The table below lists the work function and surface energy of 8 films with (11-20) faces that contain nitrogen, all calculated with PBEsol in the unnamed code.

```
crystal           crystal structure   film  work function (eV)  surface energy (J/m²)
AlGaPN(11-20)                   R3m  5.1 Å                 4.6                   0.79
HfWN2(11-20)                  P-6m2  8.8 Å                 4.3                   2.65
Sc3AlN4(11-20)                 R-3m  4.6 Å                 3.5                   3.14
MgMnMo2N4(11-20)              P-3m1  5.7 Å                 4.1                   2.92
Ti3NbCN3(11-20)                 R3m  4.5 Å                 3.6                   3.19
TaNbN2(11-20)                 P-6m2  4.4 Å                 4.2                   2.82
ZrHfTiN3(11-20)                P3m1  4.7 Å                 3.3                   3.02
ZrHfCN(11-20)                   R3m  9.7 Å                 3.3                   3.38
```

Looking down the column, ZrHfCN(11-20) has the highest surface energy in the table (3.38 J/m²), while AlGaPN(11-20) has the lowest (0.79 J/m²). As a general pattern, the work function tends to be smaller where the surface energy is higher. Some crystals may not follow it. Exceptions do occur, such as Ti3NbCN3(11-20) compared with ZrHfTiN3(11-20). With 3.19 J/m² against 3.02 J/m², Ti3NbCN3(11-20) has the higher surface energy, but its work function (3.6 eV) is larger than that of ZrHfTiN3(11-20) (3.3 eV).